The values below are density and mean nearest-neighbour distance of 11 crystals that contain iridium, computed with LDA as implemented in SIESTA 5.4.2. The mean atomic mass requires no calculation beyond the formula itself.

| crystal | density (g/cm³) | mean nearest-neighbour distance (Å) | mean atomic mass (u) |
|---|---|---|---|
| NbRhIr2 (P4/mmm) | 16.9 | 2.72 | 145.06 |
| IrBi2 (P2_1/c) | 13.9 | 2.71 | 203.39 |
| ZrHfIrP (Pm) | 11.9 | 2.57 | 123.23 |
| Cu3Ir (P6_3/mmc) | 13.5 | 2.53 | 95.71 |
| Cu3Ir (Cmmm) | 13.2 | 2.44 | 95.71 |
| TiIrSi2 (Pmc2_1) | 9.0 | 2.38 | 74.06 |
| NiPdIr2Si3Ge (Pm) | 10.6 | 2.37 | 88.30 |
| Co2PtIrSi4 (Pm) | 10.1 | 2.28 | 77.19 |
| NbIr2RuO8 (Imm2) | 9.2 | 1.95 | 58.87 |
| NbVIr2O8 (Imm2) | 8.7 | 1.91 | 54.69 |
| NbFeIr2O8 (Imm2) | 9.1 | 1.89 | 55.10 |

- Crystals with a higher density mostly have a higher mean atomic mass as well, though not without exception.
- Against this tendency, Cu3Ir (P6_3/mmc) combines a higher density than ZrHfIrP (13.5 g/cm³ against 11.9 g/cm³) with a mean atomic mass that is lower (95.71 u against 123.23 u).
- The lower density of ZrHfIrP compared with Cu3Ir (P6_3/mmc) comes from its volume per atom, 17.135 Å³ against 11.754 Å³. Its atoms are heavier, but in the ratio of mean atomic mass to volume per atom the volume difference dominates.
- The density ranges from 8.7 g/cm³ for NbVIr2O8 to 16.9 g/cm³ for NbRhIr2.
- A mean density of 9.0 g/cm³ holds for the 3 crystals that contain oxygen, and a mean of 12.4 g/cm³ for all others.

LDA usually underestimates volumes slightly, so the resulting densities are slightly too high.